Calculated density of states near the Fermi level and work function for films with (010) faces

For 6 films with (010) faces, the density of states near the Fermi level and work function were calculated with vdW-DF using SIESTA, and the table gives the results. The crystal structures were relaxed beforehand with PBEsol.

| crystal | crystal structure | film | DOS within 0.2 eV of the Fermi level (states/eV per atom) | work function (eV) |
|---|---|---|---|---|
| Ta2WCN2(010) | Amm2 | 4.4 Å | 0.875 | 3.9 |
| HfTiNbN3(010) | Imm2 | 8.7 Å | 0.431 | 2.6 |
| TaNbAl6(010) | C2/m | 9.6 Å | 0.436 | 4.1 |
| TiVO4(010) | Cmmm | 13.0 Å | 0.359 | 5.5 |
| WMo(010) | Cmmm | 4.4 Å | 0.979 | 4.2 |
| CoNiRu(010) | P2_1/m | 6.4 Å | 1.538 | 4.2 |

The work function does not follow the density of states near the Fermi level in any clear way here. With almost equal densities of states near the Fermi level of 0.431 states/eV per atom and 0.436 states/eV per atom, the crystals HfTiNbN3(010) and TaNbAl6(010) still differ in work function, at 2.6 eV and 4.1 eV.